Log entry: lattice parameter c, band gap and static permittivity of crystals of space group I-42d that contain sulfur

Here are lattice parameter c, band gap and static permittivity for 17 crystals of space group I-42d that contain sulfur. All values come from r2SCAN calculations run in the unnamed plane-wave code.

\begin{tabular}{lrrr}
\hline
crystal & c (Å) & band gap (eV) & static relative permittivity \\
\hline
LiYS2 & 12.2253 & 3.323 & 7.0 \\
ScCuS2 & 11.3327 & 1.287 & 10.3 \\
Ga2SiS & 11.2366 & 1.704 & 13.9 \\
LiInS2 & 11.2270 & 2.706 & 7.6 \\
Zn2SeS & 11.0445 & 2.240 & 9.0 \\
AlCuS2 & 10.4766 & 2.283 & 7.9 \\
AgGaS2 & 10.3916 & 1.568 & 9.0 \\
AlAgS2 & 10.3448 & 2.506 & 7.6 \\
LiGaS2 & 10.2783 & 3.626 & 7.3 \\
LiAlS2 & 10.2119 & 4.027 & 6.4 \\
SnS2 & 9.8950 & 2.345 & 8.5 \\
NaAlS2 & 9.1362 & 4.356 & 7.1 \\
NaGaS2 & 9.1032 & 3.280 & 7.9 \\
CuBS2 & 9.0430 & 1.952 & 9.1 \\
GeS2 & 9.0144 & 2.966 & 8.0 \\
CaLa2S4 & 8.7500 & 2.536 & 21.1 \\
LiBS2 & 8.2065 & 2.822 & 7.5 \\
\hline
\end{tabular}

The static permittivity of CaLa2S4 is highest in the table at 21.1, while that of LiAlS2 is lowest at 6.4. There is a general tendency for a larger band gap to come with a lower static permittivity. Compare CaLa2S4 with AgGaS2: band gap is 2.536 eV and 1.568 eV, static permittivity is 21.1 and 9.0. So CaLa2S4 has the larger band gap but the higher static permittivity.